Table of computed bulk moduli for crystals that contain gallium

Below we give the bulk moduli for 10 crystals that contain gallium, as calculated with PET-OMAD-S in UPET 0.3.1. Unlike the other columns, the mean atomic mass is not a calculated result. It follows from the formula alone.

| crystal | structure | mean atomic mass (u) | bulk modulus (GPa) |
|---|---|---|---|
| Al2Ga2P3N | Pm | 37.5 | 91.9 |
| AlGaS3 | R3c | 38.6 | 95.7 |
| Ca6GaAu | C2/m | 63.4 | 23.9 |
| GaIn2SbP2 | P3m1 | 80.5 | 55.7 |
| GaSbAs2 | Pm | 85.3 | 27.4 |
| Al4Ga3In3Sb10 | Pm | 94.0 | 47.0 |
| Ga3In5Te8 | C2 | 112.8 | 23.2 |
| LaZnGaPt | R3m | 117.3 | 88.0 |
| GaTlTeSe | Fmmm | 120.2 | 27.0 |
| GaPt6Pb | P4/mmm | 180.9 | 193.8 |

The bulk modulus and the mean atomic mass show no clear relation in this table. The table spans bulk modulus values between 23.2 GPa, for Ga3In5Te8, and 193.8 GPa, for GaPt6Pb.